## Bulk modulus, mean nearest-neighbour distance and Poisson's ratio of crystals that contain copper

Recorded below are the bulk modulus, mean nearest-neighbour distance and Poisson's ratio of 7 crystals that contain copper. Every value was calculated with EAM using LAMMPS 22 Jul 2025.

```
crystal,bulk modulus (GPa),mean nearest-neighbour distance (Å),Poisson's ratio
CoCuPt2 (I-4m2),220,2.624,0.38
Fe7Cu (Fm-3m),109,2.565,0.38
NiCu6 (C2/m),146,2.538,0.34
Co4NiCu5 (Cm),136,2.507,0.30
Co6CuPd (Pmm2),168,2.504,0.35
CoCu (Pmmn),135,2.502,0.31
Co3NiCu (R3m),163,2.498,0.32
```

For the 3 crystals that contain nickel, the mean Poisson's ratio comes to 0.32. The remaining crystals average 0.35. On the whole, the mean nearest-neighbour distance is larger where the Poisson's ratio is higher. A departure from this is found for Co3NiCu and Co4NiCu5. Although the Poisson's ratio of Co3NiCu is higher (0.32 versus 0.30), its mean nearest-neighbour distance is smaller (2.498 Å versus 2.507 Å).